Below are calculated density, formation energy and mean nearest-neighbour distance for 11 crystals that contain calcium. Method: AM05, program: Quantum ESPRESSO. Mean atomic mass is listed for reference. It follows from the formula.

| crystal | density (g/cm³) | formation energy (eV/atom) | mean atomic mass (u) | mean nearest-neighbour distance (Å) |
|---|---|---|---|---|
| CaCdPt2 (Heusler) | 12.365 | -0.45 | 136 | 2.8711 |
| Ca2BiI (P3m1) | 4.363 | -1.13 | 104 | 3.1273 |
| BaCaLi2Bi2 (P-3m1) | 5.850 | -0.84 | 102 | 3.0509 |
| CaCdPd2 (Heusler) | 8.258 | -0.51 | 91 | 2.8787 |
| Ca2SbI (P3m1) | 3.572 | -1.24 | 82 | 3.0884 |
| Ca2AuBrO2 (R-3m) | 5.459 | -2.02 | 65 | 2.2743 |
| Ca2PI (P3m1) | 3.066 | -1.37 | 60 | 2.9102 |
| BaCaLi2As2 (P-3m1) | 4.080 | -0.99 | 57 | 2.8171 |
| CaCu2S2 (I4/mmm) | 4.781 | -0.82 | 46 | 2.4886 |
| CaP2C (R-3m) | 1.771 | 0.02 | 29 | 1.9712 |
| CaLiP (P-62m) | 2.274 | -1.01 | 26 | 2.7427 |

On the whole, density goes up with mean atomic mass: where the mean atomic mass is higher, the density tends to be higher too. Compare Ca2SbI and CaCu2S2: Ca2SbI has a mean atomic mass of 82 u and CaCu2S2 one of 46 u, so Ca2SbI has the higher mean atomic mass. Its density is lower, though: 3.572 g/cm³ for Ca2SbI, 4.781 g/cm³ for CaCu2S2. Density is mean atomic mass over volume per atom. For Ca2SbI the atoms are heavier than for CaCu2S2, but the volume per atom is larger too, 38.218 Å³ against 16.067 Å³, and by enough to make Ca2SbI the less dense of the two.